### Computed mean nearest-neighbour distance and maximum zone-centre phonon frequency without LO shift for crystals that contain silicon

This table brings together 9 crystals that contain silicon and reports their mean nearest-neighbour distance and maximum zone-centre phonon frequency without LO shift, which we compute with PBE in the unnamed plane-wave code.

```
crystal,structure,mean nearest-neighbour distance (Å),"max. phonon at Γ, no LO shift (cm⁻¹)"
Pd2SiGe,P4/mmm,2.6996,174.86
HfTi2VSi4,Pmmm,2.5792,378.75
CoNi3Si8,Pmmm,2.3272,413.45
Mg4SiSn3N8,P3m1,1.9562,910.36
ZrHfSi2O8,Pmmm,1.9101,904.41
Si4GeC5,R3m,1.9042,898.62
Si7SnC8,R3m,1.9034,922.96
Zr2TiSiO8,Cmmm,1.9033,786.81
Na2Si2O5,P4/mmm,1.8878,966.85
```

The mean nearest-neighbour distance ranges from 1.8878 Å for Na2Si2O5 to 2.6996 Å for Pd2SiGe. The mean nearest-neighbour distance and the maximum zone-centre phonon frequency without LO shift mostly move in opposite directions in this table. Compare Mg4SiSn3N8 with Zr2TiSiO8: the mean nearest-neighbour distance of Mg4SiSn3N8, 1.9562 Å, exceeds that of Zr2TiSiO8, 1.9033 Å, yet the maximum zone-centre phonon frequency without LO shift of Mg4SiSn3N8, 910.36 cm⁻¹, is higher than the 786.81 cm⁻¹ of Zr2TiSiO8.